Given below are density and mean nearest-neighbour distance of 18 crystals of space group P-6m2 that contain titanium, as calculated with MACE-MPA-0 using MACE. The mean atomic mass column is fixed by composition and is not a result of the calculations.

| crystal | density (g/cm³) | mean atomic mass (u) | mean nearest-neighbour distance (Å) |
|---|---|---|---|
| Ti4Al2CN | 4.2 | 33.9 | 2.280 |
| Ti4TeS3 | 5.3 | 51.9 | 2.521 |
| TiPd4Ge | 9.8 | 91.0 | 2.600 |
| Ti4HgPbC2 | 8.4 | 77.9 | 2.361 |
| TiAu | 11.5 | 122.4 | 2.862 |
| Ti12TlSnPb2 | 7.4 | 82.0 | 2.911 |
| TiWN2 | 11.0 | 64.9 | 2.147 |
| Ba2Ti2Te3Se3 | 5.5 | 99.0 | 2.867 |
| Sc2TiN2O2 | 3.9 | 28.3 | 2.078 |
| BaCaTi2O6 | 4.4 | 36.9 | 2.145 |
| Ti12Zn2TlSn | 6.2 | 64.3 | 2.889 |
| Ti6CrAlC4 | 4.6 | 34.5 | 2.230 |
| ZrTiInN | 7.0 | 67.0 | 2.386 |
| BaSrTi2Te6 | 5.8 | 108.6 | 2.974 |
| HfTi3N4 | 7.8 | 47.3 | 2.145 |
| Ti2Pb2P3Cl3 | 5.5 | 70.9 | 2.628 |
| ZrTi5 | 5.0 | 55.1 | 2.866 |
| Ti2Nb3N5 | 7.0 | 44.4 | 2.194 |

At 2.974 Å, the mean nearest-neighbour distance of BaSrTi2Te6 is the largest in the table. The smallest is that of Sc2TiN2O2, at 2.078 Å. Where the mean nearest-neighbour distance is larger, the mean atomic mass is usually higher as well.

The trend is not followed by Ti12Zn2TlSn and TiPd4Ge. The mean nearest-neighbour distance of Ti12Zn2TlSn is larger (2.889 Å, against 2.600 Å for TiPd4Ge), while the mean atomic mass of Ti12Zn2TlSn, at 64.3 u, is lower than the 91.0 u of TiPd4Ge. A further exception is found for ZrTi5 and Ti4HgPbC2: ZrTi5 has the larger mean nearest-neighbour distance (2.866 Å against 2.361 Å), yet its mean atomic mass is lower than that of Ti4HgPbC2 (55.1 u against 77.9 u). With almost equal mean nearest-neighbour distance, 2.862 Å for TiAu and 2.866 Å for ZrTi5, the two still differ clearly in mean atomic mass (122.4 u and 55.1 u).